## Calculated minimum optical phonon frequency, transverse speed of sound and elastic constant C33 of crystals of space group P-6m2

Here we present minimum optical phonon frequency, transverse speed of sound and elastic constant C33 for 14 crystals of space group P-6m2, all calculated with EAM in LAMMPS 22 Jul 2025.

| crystal | min. optical phonon at Γ (cm⁻¹) | transverse speed of sound (km/s) | C33 (GPa) |
|---|---|---|---|
| Co3Pd | 77.5 | 2.43 | 281.99 |
| Fe9Ni | 29.8 | 1.90 | 218.12 |
| CoCuAg2 | 56.5 | 2.01 | 190.99 |
| Fe2Pd | 45.4 | 2.15 | 213.44 |
| Fe2CoNi | 80.7 | 2.33 | 286.67 |
| Fe3Pd | 65.3 | 2.13 | 206.69 |
| Co2CuAg | 67.3 | 2.19 | 230.08 |
| TiCo2Ag | 76.2 | 2.44 | 219.21 |
| CoCu2Ag | 51.3 | 1.84 | 194.44 |
| Ni2Pd | 45.7 | 2.25 | 227.75 |
| Co6NiAg | 99.0 | 2.46 | 296.92 |
| Al3Cu5 | −81.2 | 1.50 | 152.81 |
| FeCo2Ni | 84.6 | 2.56 | 306.27 |
| Cu7Au | 62.1 | 1.62 | 240.67 |

- Crystals with a higher minimum optical phonon frequency tend to have a higher transverse speed of sound as well.
- The trend does not hold for Cu7Au and Fe2Pd. Although Cu7Au has the higher minimum optical phonon frequency (62.1 cm⁻¹ versus 45.4 cm⁻¹), its transverse speed of sound of 1.62 km/s is lower than the 2.15 km/s of Fe2Pd.
- The 5 crystals that contain copper have a mean transverse speed of sound of 1.83 km/s, compared with 2.29 km/s for the rest.

Negative entries in the table of phonon frequencies stand for imaginary frequencies. Where they occur, the structure is not stable in the form considered.